We calculated the density and minimum direct gap of 11 crystals of three elements with r2SCAN, using the unnamed code, and collected the results in the table. Mean atomic masses were taken from the formulas, not from the calculations.

```
crystal   structure  density (g/cm³)  mean atomic mass (u)  minimum direct gap (eV)
TiAl2Ru       F-43m              5.9                    51                     0.63
ZnSnP2        P-4m2              4.5                    62                     0.93
SrHfO3         Pnma              7.6                    63                     4.78
TiSiC2        P-4m2              3.5                    25                     0.82
Sc4Al3N7       C2/m              4.2                    26                     1.65
InAgS2       Pna2_1              4.8                    72                     0.97
GaInO3          R-3              6.9                    47                     2.60
SrPbO2        P-3m1              7.9                    82                     1.23
Ca2SF2        P-3m1              2.9                    30                     4.05
SrZrO3         P4mm              5.3                    45                     4.26
MgNiO3          R-3              4.7                    26                     1.73
```

Sorting by density does not sort the crystals by minimum direct gap in any clear way, so the two seem unrelated in this table. Mean minimum direct gap: 3.42 eV for the 3 crystals that contain strontium, 1.67 eV for all others. The minimum direct gap ranges from 0.63 eV for TiAl2Ru up to 4.78 eV for SrHfO3.